This covers 10 point defects in crystals that contain hafnium. The outward shift of the neighbours, maximum shift of a host atom and defect formation energy in the table were all obtained from MACE-MPA-0 calculations in MACE.

```
crystal,crystal structure,defect,mean outward shift of neighbours (Å),max. shift of a host atom (Å),defect formation energy (eV)
HfGeO4,Cmmm,"O vacancy (next to 1 Ge and 2 Hf), −0.8% biaxial strain in the (010) plane, cell of 23 atoms",-0.089,0.49,5.4
HfTiS4,Pc,"Ti-on-Hf antisite, cell of 24 atoms",-0.068,0.11,1.0
HfSiO4,I-4m2,"O vacancy, +1% biaxial strain in the (001) plane, cell of 23 atoms",-0.067,0.22,5.7
Hf2CrCN2,P3m1,"C-on-N antisite (next to 6 Hf), cell of 24 atoms",-0.011,0.02,1.4
HfCr2,P6_3/mmc,"Hf vacancy, cell of 35 atoms",0.004,0.14,3.8
ZrHfO4,Pmn2_1,"Zr-on-Hf antisite, cell of 24 atoms",0.024,0.03,0.7
ZrHf3CN3,Pmm2,"N vacancy (site 2 of 3), cell of 31 atoms",0.035,0.06,3.7
Hf4CN3,Pm-3m,"C vacancy, cell of 31 atoms",0.052,0.05,2.2
HfTi2GeO8,Cmm2,"Ti vacancy (site 2 of 2), cell of 23 atoms",0.156,0.20,14.2
Zr4HfO10,I4/m,"O vacancy (next to 4 Zr), cell of 44 atoms",0.175,0.47,3.2
```

Going up in maximum shift of a host atom, the defect formation energy mostly goes up as well: a larger maximum shift of a host atom tends to come with a higher defect formation energy. It doesn't hold for the O vacancy in HfGeO4 and the Ti vacancy in HfTi2GeO8. With 0.49 Å against 0.20 Å, the O vacancy in HfGeO4 has the larger maximum shift of a host atom of the two, yet its defect formation energy (5.4 eV) is lower than that of the Ti vacancy in HfTi2GeO8 (14.2 eV).

The Ti-on-Hf antisite in HfTiS4 and the C vacancy in Hf4CN3 are another exception: the Ti-on-Hf antisite in HfTiS4 has the larger maximum shift of a host atom (0.11 Å against 0.05 Å), but its defect formation energy is lower (1.0 eV against 2.2 eV). Taking the 5 crystals that contain oxygen as one group, their mean defect formation energy is 5.8 eV, while the other crystals average 2.4 eV. These are neutral defects, with energies given for atom exchange with the pure elements.